The table lists 7 crystals of space group P1 with their mean nearest-neighbour distance and minimum optical phonon frequency. All values were calculated with PBEsol in the unnamed plane-wave code.

| crystal | mean nearest-neighbour distance (Å) | min. optical phonon at Γ (cm⁻¹) |
|---|---|---|
| ZnAg2GeTe2Se2 | 2.52 | 25.6 |
| Al3Sb5As4P4 | 2.50 | 41.1 |
| Ge3Se4O2 | 2.05 | 42.5 |
| ZnCu2GeTe2Se2 | 2.43 | 56.8 |
| AlTlCu2SeS3 | 2.32 | 60.9 |
| Si2GeSnO8 | 1.68 | 70.3 |
| Si2GeN4 | 1.75 | 143.4 |

The mean nearest-neighbour distance reaches its maximum for ZnAg2GeTe2Se2 and its minimum for Si2GeSnO8. The two values are 2.52 Å and 1.68 Å. The mean nearest-neighbour distance and the minimum optical phonon frequency tend to move in opposite directions. Where the mean nearest-neighbour distance is larger, the minimum optical phonon frequency is mostly lower. Compare ZnCu2GeTe2Se2 and Ge3Se4O2. The mean nearest-neighbour distance of ZnCu2GeTe2Se2 is larger, at 2.43 Å against 2.05 Å. Yet its minimum optical phonon frequency is higher: 56.8 cm⁻¹ against 42.5 cm⁻¹.